Computed formation energy and maximum zone-centre phonon frequency without LO shift for crystals of four elements

This table covers 8 crystals of four elements. The formation energy and maximum zone-centre phonon frequency without LO shift shown for each were computed with MACE-MPA-0, and the runs were done in MACE 0.3.16.

```
crystal,structure,formation energy (eV/atom),"max. phonon at Γ, no LO shift (cm⁻¹)"
HfSnPb2O6,I4mm,-2.1345,738.17
CaYGaO4,I4mm,-2.8451,705.75
TiZnAg2O4,P-3m1,-1.4297,556.06
Y4ScInN6,P-6m2,-1.3521,542.60
CoPd2PtSi4,Pm,-0.5876,374.18
Al3CoNiCu,Pm,-0.4959,349.87
La2AgSi2Pb,Imm2,-0.4506,300.13
RbLaMg4As4,P2/m,-0.8028,261.17
```

On the whole, a higher formation energy goes with a lower maximum zone-centre phonon frequency without LO shift, but not in every case. One exception is Al3CoNiCu, with a formation energy of −0.4959 eV/atom and a maximum zone-centre phonon frequency without LO shift of 349.87 cm⁻¹, compared with RbLaMg4As4, with a formation energy of −0.8028 eV/atom and a maximum zone-centre phonon frequency without LO shift of 261.17 cm⁻¹. Its formation energy is higher, but its maximum zone-centre phonon frequency without LO shift is higher. In this table, La2AgSi2Pb has the highest formation energy, at −0.4506 eV/atom, and CaYGaO4 the lowest, at −2.8451 eV/atom.